# Calculated ionisation energy, electron affinity and band gap of sheets that contain zirconium

Here 7 sheets that contain zirconium are compared by their ionisation energy, electron affinity and band gap, each value calculated with PBE as implemented in CP2K 2026.2. All geometries come from an earlier relaxation with PBEsol.

| crystal | ionisation energy (eV) | electron affinity (eV) | band gap (eV) |
|---|---|---|---|
| ZrSe2 | 5.6 | 5.24 | 0.4 |
| ZrHf3Se7S | 5.6 | 5.14 | 0.5 |
| Zr3Se4S2 | 5.9 | 5.32 | 0.6 |
| Zr3Se2S4 | 6.2 | 5.40 | 0.8 |
| Zr2Se3S | 6.4 | 5.53 | 0.8 |
| Zr3SeS5 | 6.4 | 5.41 | 1.0 |
| ZrS2 | 6.6 | 5.50 | 1.1 |

Next, set ionisation energy against band gap. On the whole, the crystals with a higher ionisation energy are those with a larger band gap.